Below are calculated values of the maximum gap near the Fermi level, distance to the site's neighbours and change in volume per atom for 13 point defects in crystals that contain gallium. The method throughout was r2SCAN, run in the unnamed plane-wave code.

| crystal | crystal structure | defect | max. gap near the Fermi level (eV) | mean distance to neighbours (Å) | change in volume (%) |
|---|---|---|---|---|---|
| Al2GaInO6 | R3 | Sn-doped, cell of 40 atoms | 3.32 | 2.08 | 3.90 |
| Sr2TaGaO6 | I4/m | F-doped, cell of 30 atoms | 4.05 | 2.15 | 1.01 |
| Ca2Ga2O5 | Ima2 | Pb-doped, cell of 36 atoms | 1.57 | 2.24 | 5.12 |
| GaCuTeSe | I2_12_12_1 | P-doped, cell of 32 atoms | 0.56 | 2.28 | −0.97 |
| GaCuSe2 | I-42d | Ni-doped, cell of 40 atoms | 0.33 | 2.36 | −0.76 |
| GaAl3As4 | Amm2 | Si-doped, cell of 64 atoms | 1.40 | 2.40 | −0.14 |
| Al3Ga4Sb7 | Cm | As-doped, cell of 42 atoms | 1.00 | 2.51 | −1.20 |
| GaCuHg2S4 | I-4 | 25% Ag | 0.49 | 2.53 | −1.50 |
| Ga2AsP | P-4m2 | Sb-doped, cell of 32 atoms | 1.30 | 2.57 | 1.58 |
| GaP | wurtzite | 6.25% Se | 0.55 | 2.60 | 1.83 |
| Ga3As2P | P3m1 | 12.5% Bi, +0.5% biaxial strain in the (0001) plane | 0.66 | 2.63 | 1.36 |
| GaSb | zinc blende | 6.25% Ta | 0.45 | 2.73 | 0.98 |
| GaAs | zinc blende | 6.25% Sb | 0.39 | 2.75 | 3.11 |

For maximum gap near the Fermi level, the extremes are F-doped Sr2TaGaO6 at 4.05 eV and Ni-doped GaCuSe2 at 0.33 eV, the former being the largest and the latter the smallest in the set. Where the distance to the site's neighbours is larger, the maximum gap near the Fermi level is mostly smaller, though not in every case. It does not hold for Ga3As2P with 12.5% Bi against Ni-doped GaCuSe2: distance to the site's neighbours 2.63 Å against 2.36 Å, but maximum gap near the Fermi level 0.66 eV against 0.33 eV, so the maximum gap near the Fermi level of Ga3As2P with 12.5% Bi is larger. The same happens with Sb-doped Ga2AsP and P-doped GaCuTeSe. With 2.57 Å for Sb-doped Ga2AsP against 2.28 Å for P-doped GaCuTeSe, Sb-doped Ga2AsP has the larger distance to the site's neighbours, and still its maximum gap near the Fermi level (1.30 eV) is larger than that of P-doped GaCuTeSe (0.56 eV). Mean maximum gap near the Fermi level: 2.98 eV for the 3 crystals that contain oxygen, 0.71 eV for all the others.